Table of surface energy and mean nearest-neighbour distance for films with (010) faces that contain germanium

The table covers 11 films with (010) faces that contain germanium. Their surface energy and mean nearest-neighbour distance were obtained from calculations with PBE in VASP 6.6.1.

```
crystal           crystal structure    film  surface energy (J/m²)  mean nearest-neighbour distance (Å)
Si2GeN4(010)                 P2_1/m   4.5 Å                    2.5                                 1.71
W2Si3Ge(010)                   Amm2   4.6 Å                    2.0                                 2.57
Pt2SiGe(010)                 Pmc2_1  18.2 Å                    1.6                                 2.43
NiGe(010)                      Pnma   7.0 Å                    1.4                                 2.35
GeO2(010)                      Pbcn   8.1 Å                    1.2                                 1.84
SiGeO4(010)                P2_12_12   9.4 Å                    1.0                                 1.73
PdGe(010)                      Pnma   3.6 Å                    0.9                                 2.55
Sc2GeTe2Se2(010)               Imm2   8.7 Å                    0.2                                 2.68
GeSn2Te2Se(010)              P2_1/m   8.7 Å                    0.2                                 2.81
GeSnSb2Te5(010)                  Cm   6.2 Å                    0.1                                 2.81
Ge2BiSbTe5(010)                  Cm   6.2 Å                    0.1                                 2.80
```

Across the table, the mean nearest-neighbour distance largely falls as the surface energy rises. Compare W2Si3Ge(010) and SiGeO4(010): surface energy 2.0 J/m² and 1.0 J/m², mean nearest-neighbour distance 2.57 Å and 1.73 Å. Despite the higher surface energy, W2Si3Ge(010) has the larger mean nearest-neighbour distance. Pt2SiGe(010) versus GeO2(010) is a further counterexample: the surface energy is higher for Pt2SiGe(010) (1.6 J/m² against 1.2 J/m²), whereas the mean nearest-neighbour distance is larger for Pt2SiGe(010) (2.43 Å against 1.84 Å).